Computed change in volume per atom and distance to the site's neighbours for a set of nickel-doped crystals

The following table contains calculated values of change in volume per atom and distance to the site's neighbours for 6 nickel-doped crystals. The calculations were carried out in the unnamed plane-wave code with HSE12s.

| crystal | crystal structure | defect | change in volume (%) | mean distance to neighbours (Å) |
|---|---|---|---|---|
| Ag3Pt | Cu3Au type | Ni-doped, cell of 32 atoms | -0.66 | 2.8478 |
| PtMo3 | Pm-3n | Ni-doped, cell of 32 atoms | -0.84 | 2.6962 |
| TaAlCo2 | Heusler | Ni-doped, cell of 32 atoms | -0.80 | 2.6127 |
| Cu3Pt | Cu3Au type | Ni-doped, cell of 32 atoms | -1.08 | 2.5809 |
| AlPd | CsCl type | Ni-doped, cell of 32 atoms | -1.04 | 2.5582 |
| AlN | wurtzite | Ni-doped, cell of 72 atoms | 0.19 | 1.9219 |

From these values, no clear connection between distance to the site's neighbours and change in volume per atom can be drawn. The largest change in volume per atom in the table is found for Ni-doped AlN (0.19 %), and the smallest change in volume per atom for Ni-doped Cu3Pt (-1.08 %).